### Computed values of mean nearest-neighbour distance and density of states near the Fermi level for crystals of space group P3m1

The following table contains mean nearest-neighbour distance and density of states near the Fermi level for 20 crystals of space group P3m1. The values were calculated with VASP at the PBE level.

```
crystal	mean nearest-neighbour distance (Å)	DOS within 0.2 eV of the Fermi level (states/eV per atom)
AlCo2Ag2Bi	2.5389	1.2
Co3Cu2	2.4714	0.8
CoPd3Te2Se2	2.6519	0.7
Ru2Mo2P3C	2.3425	0.7
Ta2Ru2CN3	2.0448	0.6
Zr3Ni2PdSi3	2.4947	0.6
HfTiMoN3	2.1725	0.5
TiTaMoP3	2.4879	0.4
SrZnAlSi2	2.6576	0.4
CoNiRuSi6	2.3377	0.4
TiSi4SnC4	1.9836	0.3
GaAuTe2	2.7048	0.3
Al3CoCu	2.4339	0.3
Ta3NbN4	1.9815	0.2
MgAl2GeC	2.2947	0.2
Ge3Sn4Pb	2.7192	0.2
MoSiN2	1.8255	0.1
GaBSb2	2.4080	0.1
Ga2PN	2.0897	0.1
Li3Ag3AsP	2.6044	0.0
```

Of all entries, the mean nearest-neighbour distance is largest for Ge3Sn4Pb (2.7192 Å) and smallest for MoSiN2 (1.8255 Å). Within this set of crystals, the density of states near the Fermi level shows no evident dependence on the mean nearest-neighbour distance.